We calculated the effective electron mass and band gap of 8 crystals that contain scandium with PBE, using VASP 6.6.1, and collected the results in the table below. The geometries come from an earlier relaxation with PBEsol. Unlike the other columns, the mean atomic mass is simply worked out from the formula.

| crystal | structure | electron mass (mₑ) | mean atomic mass (u) | band gap (eV) |
|---|---|---|---|---|
| ScInO3 | R3c | 0.4 | 41.6 | 2.9 |
| ScAl2Ga3N6 | P31m | 0.2 | 32.7 | 2.8 |
| Sr2ScNbO6 | I4/mmm | 0.6 | 40.9 | 2.7 |
| Mg2ScNbO6 | Pmm2 | 0.5 | 28.2 | 2.6 |
| ScGaInN3 | P3m1 | 0.4 | 45.3 | 1.6 |
| YSc2In2N5 | Imm2 | 0.9 | 47.8 | 1.2 |
| YSc2InN4 | Cmme | 0.3 | 43.7 | 0.7 |
| ScInN2 | P4/mmm | 0.1 | 46.9 | 0.6 |

The band gap is largest for ScInO3 (2.9 eV) and smallest for ScInN2 (0.6 eV). On the whole, the mean atomic mass goes down as the band gap goes up: where the band gap is larger, the mean atomic mass is mostly lower. For ScInO3 against Mg2ScNbO6 it works the other way: the larger band gap belongs to ScInO3 (2.9 eV against 2.6 eV), but the mean atomic mass of ScInO3 is higher (41.6 u against 28.2 u). On average, the band gap is 2.7 eV for the 3 crystals that contain oxygen and 1.4 eV for all others.